## Calculated defect formation energy, outward shift of the neighbours and maximum shift of a host atom of point defects in crystals that contain antimony

Calculated values of defect formation energy, outward shift of the neighbours and maximum shift of a host atom for 8 point defects in crystals that contain antimony are collected in the table. All calculations used PBE+D3(BJ) and were run in the unnamed plane-wave code.

```
crystal       crystal structure                                                       defect  defect formation energy (eV)  mean outward shift of neighbours (Å)  max. shift of a host atom (Å)
Sb4As3Br3                  C2/m                   As vacancy (6-fold site), cell of 39 atoms                          0.19                                -0.243                           0.44
BiSb3Te6                     Cm                   Te vacancy (site 5 of 6), cell of 29 atoms                          1.54                                -0.172                           0.44
Sb2Te3                     R-3m            Sb-on-Te antisite (3-fold site), cell of 35 atoms                          0.86                                -0.131                           0.14
InSb3Te6                    R3m                   Sb vacancy (site 3 of 3), cell of 29 atoms                          1.62                                -0.074                           0.16
Sb2Se3                     Pnma                   Sb vacancy (6-fold site), cell of 39 atoms                          2.73                                -0.061                           0.28
BiSb3Te3Se3                  Pm  Se-on-Te antisite (next to 2 Bi and 1 Sb), cell of 40 atoms                         -0.23                                -0.027                           0.04
Bi3Sb3Te5Se4                 Cm  Te-on-Se antisite (next to 1 Bi and 2 Sb), cell of 30 atoms                          0.20                                 0.040                           0.06
SbAs7                        Pm            Sb-on-As antisite (site 5 of 7), cell of 64 atoms                          0.17                                 0.069                           0.12
```

The outward shift of the neighbours ranges from -0.243 Å for the As vacancy in Sb4As3Br3 to 0.069 Å for the Sb-on-As antisite in SbAs7. Crystals with a larger maximum shift of a host atom tend to have a smaller outward shift of the neighbours. The trend does not hold for the Sb vacancy in Sb2Se3 relative to the Sb-on-Te antisite in Sb2Te3. The maximum shift of a host atom is larger for the Sb vacancy in Sb2Se3 (0.28 Å) than for the Sb-on-Te antisite in Sb2Te3 (0.14 Å), while the outward shift of the neighbours is larger for the Sb vacancy in Sb2Se3 (-0.061 Å) than for the Sb-on-Te antisite in Sb2Te3 (-0.131 Å). Another counterexample concerns the Sb-on-As antisite in SbAs7 and the Se-on-Te antisite in BiSb3Te3Se3. Although the Sb-on-As antisite in SbAs7 has the larger maximum shift of a host atom of the two (0.12 Å versus 0.04 Å), its outward shift of the neighbours is larger (0.069 Å versus -0.027 Å). A mean outward shift of the neighbours of -0.016 Å is found for the 3 crystals that contain selenium, compared with -0.110 Å for all others.

All defects are taken as neutral, with energies for atoms exchanged with the pure elements.